# Ionisation energy and band gap calculated for films with (100) faces

The table contains 16 films with (100) faces together with their ionisation energy and band gap, which were calculated with PBE in Quantum ESPRESSO 7.5. All crystals had first been relaxed with PBEsol, and these structures were then used for the calculations.

| crystal | crystal structure | film | ionisation energy (eV) | band gap (eV) |
|---|---|---|---|---|
| CdSO4(100) | Pmn2_1 | 13.0 Å | 7.61 | 3.052 |
| HfSiO4(100) | P4/nbm | 10.1 Å | 7.48 | 4.142 |
| SiO2(100) | I4_1/amd | 7.0 Å | 7.11 | 4.409 |
| SiGeN2O(100) | – | 10 Å, N at the surface | 6.74 | 2.925 |
| ZrGeO4(100) | I-4m2 | 7.6 Å | 6.61 | 2.836 |
| HfO2(100) | P4_2/nmc | 3.6 Å | 6.03 | 3.916 |
| ZnSiN2(100) | Pna2_1 | 13.1 Å | 5.53 | 2.121 |
| ZnGeN2(100) | Pna2_1 | 8.2 Å | 5.50 | 1.204 |
| Si2Ge2AsN3O2(100) | – | 10 Å, As at the surface | 5.28 | 1.461 |
| ZrO2(100) | P4_2/nmc | 9.0 Å | 5.08 | 3.065 |
| BaSeO3(100) | P2_1/m | 8.9 Å | 4.99 | 4.037 |
| Pb5TeSe4(100) | C2/m | 12.6 Å | 4.56 | 0.685 |
| Al3BiAs2(100) | I-4m2 | 8.3 Å | 4.55 | 0.398 |
| NaLiAsPN4(100) | I-4 | 12.4 Å | 4.49 | 1.189 |
| YSc4N5(100) | C2/m | 9.3 Å | 3.75 | 0.641 |
| K2HgO2(100) | I4/mmm | 7.8 Å | 2.77 | 1.273 |

- Of all the crystals in the table, CdSO4(100) had the highest ionisation energy (7.61 eV), and K2HgO2(100) had the lowest ionisation energy (2.77 eV).
- I found that a higher ionisation energy usually went together with a larger band gap.
- This did not hold for ZrGeO4(100) and BaSeO3(100). The ionisation energy of ZrGeO4(100) was higher, 6.61 eV against 4.99 eV, yet its band gap was smaller, 2.836 eV against 4.037 eV.
- For the 5 crystals that contain silicon, the mean ionisation energy came to 6.43 eV, compared with 5.09 eV for all the others.